Below are the bulk modulus and formation energy of 11 crystals of three elements. All values were calculated with HSE06, using the unnamed code.

```json
[
  {"crystal": "Al2SbAs", "structure": "P4/mmm", "bulk modulus (GPa)": 77.07, "formation energy (eV/atom)": -0.060},
  {"crystal": "Lu4SeS3", "structure": "Pm-3m", "bulk modulus (GPa)": 103.42, "formation energy (eV/atom)": -1.905},
  {"crystal": "Lu4Se3S", "structure": "Pm-3m", "bulk modulus (GPa)": 94.57, "formation energy (eV/atom)": -1.772},
  {"crystal": "BaSiO3", "structure": "cubic perovskite", "bulk modulus (GPa)": 209.94, "formation energy (eV/atom)": -2.562},
  {"crystal": "CdBiO3", "structure": "R3", "bulk modulus (GPa)": 114.13, "formation energy (eV/atom)": -0.956},
  {"crystal": "Al4Sb3As", "structure": "Pm-3m", "bulk modulus (GPa)": 73.15, "formation energy (eV/atom)": -0.008},
  {"crystal": "Ti4C3N", "structure": "Pm-3m", "bulk modulus (GPa)": 288.28, "formation energy (eV/atom)": -1.278},
  {"crystal": "Al4SbAs3", "structure": "Pm-3m", "bulk modulus (GPa)": 85.25, "formation energy (eV/atom)": -0.146},
  {"crystal": "BaTiO3", "structure": "cubic perovskite", "bulk modulus (GPa)": 185.80, "formation energy (eV/atom)": -3.225},
  {"crystal": "Y3InN", "structure": "Pm-3m", "bulk modulus (GPa)": 92.33, "formation energy (eV/atom)": -1.139},
  {"crystal": "BaGeO3", "structure": "cubic perovskite", "bulk modulus (GPa)": 177.17, "formation energy (eV/atom)": -2.138}
]
```

The highest bulk modulus belongs to Ti4C3N (288.28 GPa), the lowest bulk modulus to Al4Sb3As (73.15 GPa). Crystals with a higher formation energy mostly have a lower bulk modulus. An exception: Ti4C3N, with a higher formation energy than BaGeO3 (−1.278 eV/atom against −2.138 eV/atom), has a bulk modulus of 288.28 GPa, which is higher than the 177.17 GPa of BaGeO3. For the 3 crystals that contain antimony, the bulk modulus averages 78.49 GPa, compared with 158.20 GPa for all others.